We calculated the band gaps of 7 crystals of four elements with MS0, running the calculations in VASP. The table gathers the results. The structures used here were relaxed beforehand with HSE06, another method. The mean atomic mass in the table is not a result of the calculations. It follows directly from the chemical formula.

| crystal | structure | band gap (eV) | mean atomic mass (u) |
|---|---|---|---|
| Li8SnPbO8 | Amm2 | 2.508 | 28.3 |
| Mg2CdSeS2 | Cmc2_1 | 3.099 | 50.7 |
| ScHfTaO6 | P4_2nm | 3.862 | 55.6 |
| K2Ge2Pb2O7 | P-3 | 3.362 | 57.7 |
| ZnGaAsS | R3m | 1.350 | 60.5 |
| Cs2NiBrCl5 | I4mm | 1.171 | 64.6 |
| Ga4CdSb4S | R3m | 0.195 | 91.0 |

- A crystal with a larger band gap will, more often than not, have a lower mean atomic mass.
- ScHfTaO6 and Li8SnPbO8 run against this tendency. ScHfTaO6 has the larger band gap of the two (3.862 eV and 2.508 eV), while its mean atomic mass is higher (55.6 u and 28.3 u).
- The 3 crystals that contain oxygen have a mean band gap of 3.244 eV. For the others the mean is 1.454 eV.